### Survey of crystals that contain cadmium with respect to longitudinal speed of sound and volume per atom

The table below lists the longitudinal speed of sound and volume per atom of 15 crystals that contain cadmium, calculated with rev-vdW-DF2 in CP2K.

\begin{tabular}{lrr}
\hline
crystal & longitudinal speed of sound (km/s) & volume per atom (Å³) \\
\hline
ScCd (CsCl type) & 4.4 & 21.81 \\
CdS (rock salt) & 4.6 & 20.89 \\
CdHgS2 (P3m1) & 3.5 & 26.27 \\
Cd5Te4Se (I4/mmm) & 3.4 & 27.79 \\
CdTe (zinc blende) & 3.1 & 36.20 \\
CsRbCd2Br6 (Fm-3m) & 3.2 & 34.02 \\
Cd2TeS (P4/mmm) & 3.9 & 24.90 \\
CdPbS2 (C2/m) & 3.8 & 24.06 \\
ZnCd3Se3S (R3m) & 3.8 & 27.03 \\
Cd2SeS (P-4m2) & 3.7 & 27.75 \\
Cd2TeSe (P4/mmm) & 3.6 & 26.13 \\
CdO (rock salt) & 5.0 & 13.49 \\
RbCdBr3 (cubic perovskite) & 3.2 & 33.68 \\
YCd3 (Fm-3m) & 3.4 & 22.88 \\
CsCdBr3 (cubic perovskite) & 3.2 & 34.34 \\
\hline
\end{tabular}

At the two ends of the range in longitudinal speed of sound are CdTe, with 3.1 km/s, and CdO, with 5.0 km/s. A larger volume per atom mostly goes together with a lower longitudinal speed of sound in this table. Not every pair follows the trend, however. ZnCd3Se3S has a larger volume per atom than YCd3, with 27.03 Å³ compared with 22.88 Å³, but its longitudinal speed of sound of 3.8 km/s is higher than the 3.4 km/s of YCd3. The mean longitudinal speed of sound is 3.2 km/s for the 3 crystals that contain bromine and 3.9 km/s for all other crystals in the table.